**Table of formation energy and band gap for crystals of space group C2/m that contain sulfur**

Calculations with PBEsol in SIESTA gave the formation energy and band gap of 6 crystals of space group C2/m that contain sulfur. These values are collected in the table. Unlike the other columns, the mean atomic mass is fixed by the formula. It was not calculated.

```
crystal    formation energy (eV/atom)  mean atomic mass (u)  band gap (eV)
NaCu3S2                         −0.46                  46.3            0.4
KCu3S2                          −0.53                  49.0            0.6
RbCu3S2                         −0.54                  56.7            0.6
Na2GePbS4                       −0.68                  56.8            0.0
ZrAg2PbS4                       −0.82                  80.3            0.2
Ta2SO4                          −2.28                  65.4            0.0
```

The band gap tends to follow the formation energy. It is mostly larger where the formation energy is higher. Check NaCu3S2 and RbCu3S2 for yourself. NaCu3S2 has the higher formation energy (−0.46 eV/atom, against −0.54 eV/atom for RbCu3S2), yet its band gap (0.4 eV) is smaller than that of RbCu3S2 (0.6 eV). Of the crystals listed, 3 contain copper. Their band gap averages 0.5 eV, against 0.1 eV for the others.